Computed values of Fermi velocity and net spin moment per atom for crystals of three elements

The table below lists the Fermi velocity and net spin moment per atom of 7 crystals of three elements, calculated with AM05 in VASP. The structures used here are those obtained from a relaxation with PBEsol. The column for mean atomic mass requires no calculation of the kind described above. It is determined by the formula.

```
crystal               mean Fermi velocity (×10⁵ m/s)  mean atomic mass (u)  net moment per atom (μB)
LuVCd (I4mm)                                   2.022                   113                       1.1
Mn2PdPt (F-43m)                                2.989                   103                       2.0
Mn2CuPt (F-43m)                                2.432                    92                       1.8
VMnSb2 (P-3m1)                                 2.106                    87                       1.0
Mn2TeSe (P-6m2)                                3.275                    79                       0.0
VNiSi (half-Heusler)                           1.415                    46                       0.3
FeNiB2 (Amm2)                                  2.751                    34                       0.2
```

The largest net spin moment per atom in the table belongs to Mn2PdPt, at 2.0 μB. The smallest belongs to Mn2TeSe, at 0.0 μB. On the whole, the net spin moment per atom is larger where the mean atomic mass is higher, though the tendency is not strict. LuVCd and Mn2PdPt run against this tendency. LuVCd has the higher mean atomic mass of the two (113 u against 103 u), yet its net spin moment per atom is smaller (1.1 μB against 2.0 μB). Of the crystals in the table, 4 contain manganese. Their mean net spin moment per atom is 1.2 μB, while that of the other crystals is 0.5 μB.